### Calculated mean nearest-neighbour distance, shear modulus and elastic constant C12 for crystals of two elements

Here we give calculated mean nearest-neighbour distance, shear modulus and elastic constant C12 for 8 crystals of two elements. All values come from PET-OMat-S runs in UPET.

```json
[
  {"crystal": "Sn5Bi (R-3m)", "mean nearest-neighbour distance (Å)": 3.140, "shear modulus (GPa)": 9.4, "C12 (GPa)": 24.57},
  {"crystal": "KH (rock salt)", "mean nearest-neighbour distance (Å)": 2.851, "shear modulus (GPa)": 10.4, "C12 (GPa)": 6.04},
  {"crystal": "MgAg2 (cubic Laves)", "mean nearest-neighbour distance (Å)": 2.922, "shear modulus (GPa)": 17.5, "C12 (GPa)": 58.80},
  {"crystal": "CaNi2 (cubic Laves)", "mean nearest-neighbour distance (Å)": 2.681, "shear modulus (GPa)": 42.6, "C12 (GPa)": 68.83},
  {"crystal": "Hf4Tl3 (P6/mmm)", "mean nearest-neighbour distance (Å)": 2.914, "shear modulus (GPa)": 58.5, "C12 (GPa)": 69.91},
  {"crystal": "BeS (zinc blende)", "mean nearest-neighbour distance (Å)": 2.112, "shear modulus (GPa)": 65.0, "C12 (GPa)": 61.44},
  {"crystal": "InMo7 (Im-3m)", "mean nearest-neighbour distance (Å)": 2.766, "shear modulus (GPa)": 76.9, "C12 (GPa)": 176.29},
  {"crystal": "TaSi2 (P6_422)", "mean nearest-neighbour distance (Å)": 2.586, "shear modulus (GPa)": 128.6, "C12 (GPa)": 69.24}
]
```

Of all entries, InMo7 has the highest elastic constant C12, at 176.29 GPa, and KH the lowest, at 6.04 GPa. Crystals with a higher elastic constant C12 tend to have a higher shear modulus as well. Despite an elastic constant C12 of 24.57 GPa, higher than the 6.04 GPa of KH, Sn5Bi has a shear modulus of 9.4 GPa, which is lower than the 10.4 GPa of KH.